Calculated maximum atomic spin moments of crystals that contain silver

Using CP2K 2026.2 at the PBE level, we calculated the maximum atomic spin moments of 16 crystals that contain silver. The table summarizes the results. Prior relaxation of the structures used PBEsol. Mean atomic masses follow from the composition and are not outputs of the calculations.

| crystal | structure | max. spin moment of an atom (μB) | mean atomic mass (u) |
|---|---|---|---|
| Li3Ni3AgO8 | R-3m | 0.6 | 29 |
| KVAg2F6 | Fm-3m | 1.6 | 42 |
| TiAl5AgMo | P4/mmm | 0.7 | 48 |
| Al5Ni2AgRu | Pmm2 | 0.0 | 51 |
| AlCoCu4Ag2 | Pmm2 | 0.0 | 69 |
| CoCuAg | P3m1 | 1.8 | 77 |
| MnAg2GeSe4 | I-42m | 4.6 | 82 |
| CoAg | WC type | 1.8 | 83 |
| Co2CuAg3Sn2 | Amm2 | 1.5 | 93 |
| CoAgMo6 | Pm-3 | 0.0 | 93 |
| MnAg3 | Pmm2 | 4.1 | 95 |
| CeGa2Ag2 | I4/mmm | 1.1 | 99 |
| Ni2AgAu | Pmm2 | 0.4 | 106 |
| Ag2Ru | antifluorite | 1.8 | 106 |
| MnAgPtSn | F-43m | 4.2 | 119 |
| Ag3Ir | Pmm2 | 0.3 | 129 |

Across these crystals, the mean atomic mass does not follow the maximum atomic spin moment in any evident way. The 3 crystals that contain manganese have a mean maximum atomic spin moment of 4.3 μB, the others one of 0.9 μB.